Let me start with what is in the table: 15 crystals that contain lead and their Young's modulus and mean nearest-neighbour distance, each value from a UPET calculation with PET-OMAD-S.

| crystal | Young's modulus (GPa) | mean nearest-neighbour distance (Å) |
|---|---|---|
| BaPb2 (CdI2 type) | 36 | 3.231 |
| PbF2 (fluorite) | 52 | 2.554 |
| Si6SnPb (R3m) | 82 | 2.442 |
| Pb4Te3Se (Pm-3m) | 54 | 3.185 |
| Pb3As2O8 (C2) | 55 | 1.890 |
| Cd2Pb3Te5 (C2/m) | 49 | 3.063 |
| Pb6TeSe2S3 (C2/m) | 55 | 2.971 |
| SiGe4Pb3 (P-43m) | 45 | 2.554 |
| SiSnPbC (Pm) | 83 | 2.352 |
| SiGe4SnPb2 (I-4) | 55 | 2.527 |
| Pt2SnPb7 (Cm) | 42 | 2.862 |
| Si3Ge2PbC2 (Cmm2) | 119 | 2.105 |
| Zn2SnPbSb2As2 (Ama2) | 53 | 2.549 |
| Ba3PbSe4 (Pm-3m) | 53 | 3.230 |
| GeSnPb3C3 (Cm) | 106 | 2.290 |

If we look down the mean nearest-neighbour distance column, BaPb2 has the largest mean nearest-neighbour distance, 3.231 Å, while Pb3As2O8 has the smallest mean nearest-neighbour distance, 1.890 Å. Most of the time, the crystal with the higher Young's modulus is the one with the smaller mean nearest-neighbour distance. One exception is Pb4Te3Se against SiGe4Pb3: Pb4Te3Se has the higher Young's modulus (54 GPa against 45 GPa), yet its mean nearest-neighbour distance is larger, 3.185 Å against 2.554 Å. Look at Pb4Te3Se and SiGe4SnPb2. Their Young's modulus is nearly the same (54 GPa, 55 GPa), but the mean nearest-neighbour distance is not: 3.185 Å for Pb4Te3Se, 2.527 Å for SiGe4SnPb2.